Using UPET with PET-OMAD-S, I obtained the distance to the site's neighbours, change in volume per atom and substitution energy of 13 germanium-doped crystals, listed in the table below.

| crystal | crystal structure | defect | mean distance to neighbours (Å) | change in volume (%) | substitution energy (eV) |
|---|---|---|---|---|---|
| Al3InO6 | R3 | Ge-doped, cell of 40 atoms | 1.92 | 0.6 | 4.6 |
| Ta2GaC | P6_3/mmc | Ge-doped, cell of 32 atoms | 2.38 | 3.8 | 4.3 |
| Si2CN4 | Aea2 | Ge-doped, cell of 28 atoms | 1.65 | −0.2 | 2.9 |
| Al2PN | R3m | Ge-doped, cell of 28 atoms | 2.38 | 0.2 | 1.9 |
| Al4SbAs2P | P-42m | Ge-doped, cell of 32 atoms | 2.45 | 1.1 | 1.6 |
| AlCuPt2 | P4/mmm | Ge-doped, cell of 32 atoms | 2.70 | 0.4 | 1.5 |
| Pt2Si | P31m | Ge-doped, cell of 27 atoms | 2.55 | 0.7 | 1.0 |
| Ga2SbAs | R3m | Ge-doped, cell of 28 atoms | 2.45 | −0.1 | 0.7 |
| RuBiO3 | R3c | Ge-doped, cell of 30 atoms | 2.21 | −1.3 | 0.4 |
| KGa3 | F222 | Ge-doped, cell of 24 atoms | 2.71 | 0.9 | 0.3 |
| NiSb | NiAs type | Ge-doped, cell of 32 atoms | 2.51 | −1.2 | 0.1 |
| TiAl4Cu | I4/mmm | Ge-doped, cell of 24 atoms | 2.66 | −0.5 | −0.7 |
| Ti10Ga6C | P-31m | Ge-doped, cell of 51 atoms | 2.80 | −0.1 | −0.8 |

Looking at the substitution energies and distances to the site's neighbours together, a higher substitution energy is mostly accompanied by a smaller distance to the site's neighbours. The tendency does not hold for Ge-doped Al4SbAs2P and Ge-doped RuBiO3. The substitution energy of Ge-doped Al4SbAs2P is higher (1.6 eV, against 0.4 eV for Ge-doped RuBiO3). Its distance to the site's neighbours is larger (2.45 Å, against 2.21 Å).

Each defect is neutral. Atoms added or removed are exchanged with the pure elements, and the energies are given on that basis.